**Elastic constant C33, mean nearest-neighbour distance and minimum optical phonon frequency of crystals of space group P-4m2**

The table below lists the elastic constant C33, mean nearest-neighbour distance and minimum optical phonon frequency of 11 crystals of space group P-4m2, calculated with PET-OMat-S+D3(BJ) in UPET.

```
crystal     C33 (GPa)  mean nearest-neighbour distance (Å)  min. optical phonon at Γ (cm⁻¹)
HgICl            14.6                                2.692                               11
CdHgCl4          19.5                                2.538                               25
AlInBi2          50.3                                2.810                               23
Cd4TeS3          62.4                                2.584                               26
AlGaIn2As4       87.4                                2.518                               46
GaIn5P6          97.0                                2.508                               47
YScN2           140.7                                2.158                              198
ScInN2          167.3                                2.118                              155
ZrTiCo2Bi2      261.7                                2.617                               74
HfSiC2          284.8                                1.988                              194
InBN2           403.5                                1.781                              243
```

Looking down the columns, the crystals with the higher elastic constant C33 usually also have the higher minimum optical phonon frequency. Compare ZrTiCo2Bi2 and YScN2: the elastic constant C33 is higher for ZrTiCo2Bi2 (261.7 GPa, against 140.7 GPa), but the minimum optical phonon frequency is lower (74 cm⁻¹, against 198 cm⁻¹). InBN2 has the highest elastic constant C33 in the table, 403.5 GPa, and HgICl the lowest, 14.6 GPa.